Computed volumes per atom of selected crystals of space group C2/m

Calculations were carried out with VASP at the r2SCAN level for 13 crystals of space group C2/m. The volumes per atom obtained are listed below. The mean atomic mass was determined from the formula of each crystal, not from the calculations.

| crystal | volume per atom (Å³) | mean atomic mass (u) |
|---|---|---|
| Cd3SiGe2N6 | 10.698 | 50 |
| Nb3CN2 | 10.937 | 53 |
| TiTaSi4 | 14.540 | 57 |
| AgPS3 | 22.138 | 47 |
| HfTi2VO8 | 10.752 | 38 |
| HfTaSi4 | 15.505 | 79 |
| LiZr2S4 | 20.500 | 45 |
| Zr2SiGe | 18.830 | 71 |
| La4Y2O9 | 15.392 | 58 |
| ZrTi5N6 | 9.993 | 35 |
| HgSn5Se6 | 26.627 | 106 |
| CdBiS2Br | 25.438 | 93 |
| Sr2ScRuO6 | 12.748 | 42 |

Of all entries, HgSn5Se6 has the largest volume per atom and ZrTi5N6 the smallest, with 26.627 Å³ and 9.993 Å³ respectively. Crystals with a higher mean atomic mass tend to have a larger volume per atom as well. TiTaSi4 goes against this: its mean atomic mass is higher than that of LiZr2S4 (57 u against 45 u), yet its volume per atom is smaller (14.540 Å³ against 20.500 Å³). An exception is likewise recorded for La4Y2O9 relative to AgPS3. The higher mean atomic mass belongs to La4Y2O9, at 58 u against 47 u, yet a volume per atom of 15.392 Å³ is obtained for La4Y2O9, which is smaller than the 22.138 Å³ of AgPS3. Averaged over the 3 crystals that contain sulfur, the volume per atom is 22.692 Å³. For the remaining crystals, the average is 14.602 Å³.